**Worked example: c-axis Drude plasma energy, Young's modulus and elastic constant C12 of crystals of space group I4/mmm**

The table below lists the c-axis Drude plasma energy, Young's modulus and elastic constant C12 of 12 crystals of space group I4/mmm, all calculated with PBEsol in the unnamed plane-wave code.

```
crystal  c-axis Drude plasma energy (eV)  Young's modulus (GPa)  C12 (GPa)
AlAu2                                6.3                   85.4     144.05
ZrAu2                                2.1                  101.5     176.12
TaAl2Ru                              6.1                  145.2     179.73
Ta2CuRu                              5.5                  166.6     236.85
TiMo2                                4.6                  246.0     106.80
Ti3Ru2                               1.9                  264.5      99.83
NbMo2                                6.9                  274.9     153.08
Zr3CN2                               5.3                  427.4     188.05
Zr3C2N                               5.2                  441.0     153.47
HfTi2N3                              3.8                  449.0     219.53
Hf3C2N                               5.6                  483.2     156.02
Ti3C2N                               5.3                  499.6     166.45
```

For these crystals, the Young's modulus and the c-axis Drude plasma energy do not appear to be related in any clear way.